### Results for films with (0001) faces: surface energy and mean nearest-neighbour distance

The table lists the surface energy and mean nearest-neighbour distance of 11 films with (0001) faces, calculated with MACE-MPA-0 in MACE.

```
crystal         crystal structure    film  surface energy (J/m²)  mean nearest-neighbour distance (Å)
ZnAg3(0001)              P6_3/mmc   6.9 Å                   0.71                               2.8817
MoSn2(0001)                P6_222   9.8 Å                   0.76                               2.8284
Rh(0001)                      hcp  10.8 Å                   1.83                               2.7123
GaRu3(0001)              P6_3/mmc   4.3 Å                   1.84                               2.6168
NbW4(0001)                   R-3m   4.6 Å                   3.72                               2.5672
Ni(0001)                      hcp  10.0 Å                   2.56                               2.4819
AlCo2Si2(0001)              P-3m1  18.5 Å                   1.65                               2.2882
Lu2O3(0001)                 P-3m1  11.5 Å                   0.70                               2.2191
TiZnO3(0001)                  R-3  13.8 Å                   0.64                               1.9100
TiNiO3(0001)                  R-3  18.4 Å                   1.86                               1.8923
SiO2(0001)                 P3_121   5.4 Å                   2.20                               1.5838
```

Comparing the mean nearest-neighbour distance with the surface energy, no clear pattern appears in these data. The highest surface energy belongs to NbW4(0001), at 3.72 J/m². The lowest surface energy belongs to TiZnO3(0001), at 0.64 J/m².